Table: mean nearest-neighbour distance and density for crystals of space group P2_1/c

For 17 crystals of space group P2_1/c we calculated the mean nearest-neighbour distance and density with PET-MAD-S 1.6 in UPET, and the results are in the table below. The mean atomic mass is simply derived from the formula, so it does not depend on the calculations.

```json
[
  {"crystal": "LiBO2", "mean atomic mass (u)": 12.4, "mean nearest-neighbour distance (Å)": 1.4926, "density (g/cm³)": 2.2},
  {"crystal": "Mg3P2O8", "mean atomic mass (u)": 20.2, "mean nearest-neighbour distance (Å)": 1.6417, "density (g/cm³)": 2.8},
  {"crystal": "BaBeS4", "mean atomic mass (u)": 45.8, "mean nearest-neighbour distance (Å)": 2.3117, "density (g/cm³)": 3.5},
  {"crystal": "Rb3CuO2", "mean atomic mass (u)": 58.7, "mean nearest-neighbour distance (Å)": 2.2999, "density (g/cm³)": 4.1},
  {"crystal": "CuP2", "mean atomic mass (u)": 41.8, "mean nearest-neighbour distance (Å)": 2.2130, "density (g/cm³)": 4.4},
  {"crystal": "ScAl2InO6", "mean atomic mass (u)": 31.0, "mean nearest-neighbour distance (Å)": 1.8367, "density (g/cm³)": 4.7},
  {"crystal": "SiGeO4", "mean atomic mass (u)": 27.5, "mean nearest-neighbour distance (Å)": 1.7801, "density (g/cm³)": 5.3},
  {"crystal": "BaGa2As2", "mean atomic mass (u)": 85.3, "mean nearest-neighbour distance (Å)": 2.6544, "density (g/cm³)": 5.5},
  {"crystal": "CsBi", "mean atomic mass (u)": 170.9, "mean nearest-neighbour distance (Å)": 3.4598, "density (g/cm³)": 5.7},
  {"crystal": "ZrSe2", "mean atomic mass (u)": 83.1, "mean nearest-neighbour distance (Å)": 2.6570, "density (g/cm³)": 5.7},
  {"crystal": "SnSiO4", "mean atomic mass (u)": 35.1, "mean nearest-neighbour distance (Å)": 1.8140, "density (g/cm³)": 6.0},
  {"crystal": "NbNO", "mean atomic mass (u)": 41.0, "mean nearest-neighbour distance (Å)": 2.0205, "density (g/cm³)": 6.3},
  {"crystal": "Sb2O5", "mean atomic mass (u)": 46.2, "mean nearest-neighbour distance (Å)": 1.9434, "density (g/cm³)": 6.7},
  {"crystal": "RuSbS", "mean atomic mass (u)": 85.0, "mean nearest-neighbour distance (Å)": 2.4094, "density (g/cm³)": 7.6},
  {"crystal": "HfSe2", "mean atomic mass (u)": 112.1, "mean nearest-neighbour distance (Å)": 2.6494, "density (g/cm³)": 7.9},
  {"crystal": "Pb2O3", "mean atomic mass (u)": 92.5, "mean nearest-neighbour distance (Å)": 2.1850, "density (g/cm³)": 9.8},
  {"crystal": "WO2", "mean atomic mass (u)": 71.9, "mean nearest-neighbour distance (Å)": 2.0148, "density (g/cm³)": 12.1}
]
```

On the whole, the mean atomic mass and the mean nearest-neighbour distance go up together: a higher mean atomic mass tends to come with a larger mean nearest-neighbour distance. Pb2O3 and BaBeS4 go the other way. Although the mean atomic mass of Pb2O3 (92.5 u) is higher than that of BaBeS4 (45.8 u), the mean nearest-neighbour distance of Pb2O3 (2.1850 Å) is smaller than that of BaBeS4 (2.3117 Å). In terms of mean nearest-neighbour distance, LiBO2 sits at the low end with 1.4926 Å and CsBi at the high end with 3.4598 Å.